## Overview of bulk modulus, Young's modulus and density in crystals that contain phosphorus

All 13 crystals that contain phosphorus in the table were calculated in MACE with MACE-MPA-0, and the bulk modulus, Young's modulus and density given are the resulting values.

```
crystal              bulk modulus (GPa)  Young's modulus (GPa)  density (g/cm³)
NiPb3P4 (I-42m)                   51.16                     17             6.40
GaB3Sb3P (R3m)                    97.13                     96             5.52
Al3P2N (C222)                    106.09                    114             2.61
Ir2P (antifluorite)              283.86                    311            16.14
Cs2SiAsP (Ima2)                   23.23                     17             3.87
In12BiSb4AsP6 (Cm)                48.31                     47             5.23
Al2Ga2SbAs2P (Cm)                 67.17                     83             4.25
AlGaInP3 (Pc)                     81.49                    100             3.71
Mn3Co3AsP2 (P-62m)               130.14                    179             7.39
Al2InBSb2P2 (Pmm2)                70.70                     70             4.29
AlGa2P3 (Imm2)                    85.13                    108             3.44
Pt3P2Se2 (I2_13)                  73.38                     50             8.34
CaCd2SbP (P3m1)                   42.38                     53             5.29
```

In this set, Al3P2N has the lowest density, at 2.61 g/cm³, and Ir2P the highest density, at 16.14 g/cm³. The table shows no clear relationship between the bulk modulus and the density.